### Computed density and mean nearest-neighbour distance for crystals that contain tin

Calculations with PBE in CP2K yield the density and mean nearest-neighbour distance of the 16 crystals that contain tin in the table. No calculation is needed for the mean atomic mass, which follows from the formula.

| crystal | structure | density (g/cm³) | mean nearest-neighbour distance (Å) | mean atomic mass (u) |
|---|---|---|---|---|
| SiSnC8 | Cm | 4.8 | 1.6563 | 24.3 |
| Mg3SnO4 | Pm-3m | 4.3 | 2.3107 | 32.0 |
| SiSnC2 | Cm | 5.4 | 1.9665 | 42.7 |
| Sr2TiSnO6 | I4/m | 5.5 | 2.1231 | 43.8 |
| Ba4TiSn3O12 | Im-3m | 6.5 | 2.2379 | 57.3 |
| Si3Sn2 | R-3m | 4.0 | 2.5367 | 64.3 |
| Si3GeSn2 | I-4m2 | 4.2 | 2.5474 | 65.7 |
| Si3Ge5Sn2 | I-4m2 | 4.5 | 2.5174 | 68.5 |
| GeSn6C5 | Cm | 6.3 | 2.2566 | 70.4 |
| In2NiSn | Heusler | 7.5 | 3.0781 | 101.8 |
| Ge4Sn3Te7 | C2/m | 6.1 | 3.0543 | 110.0 |
| GeSnTe4 | Cmmm | 5.6 | 2.8790 | 117.0 |
| TiPtSn | half-Heusler | 9.8 | 2.7060 | 120.6 |
| AuSn4 | Ccce | 8.3 | 2.9351 | 134.4 |
| InNiAu2Sn | P3m1 | 11.0 | 2.7579 | 137.2 |
| PtSn2 | P31m | 10.0 | 2.7622 | 144.2 |

- The mean atomic mass and the mean nearest-neighbour distance tend to increase together across the table.
- A counterexample is InNiAu2Sn, whose mean atomic mass of 137.2 u is higher than the 101.8 u of In2NiSn, while its mean nearest-neighbour distance, 2.7579 Å, is smaller than the 3.0781 Å found for In2NiSn.
- GeSn6C5 and Si3Sn2 form another exception. Although the mean atomic mass of GeSn6C5 is higher (70.4 u against 64.3 u), its mean nearest-neighbour distance is smaller (2.2566 Å against 2.5367 Å).
- The mean nearest-neighbour distance ranges from 1.6563 Å for SiSnC8 to 3.0781 Å for In2NiSn.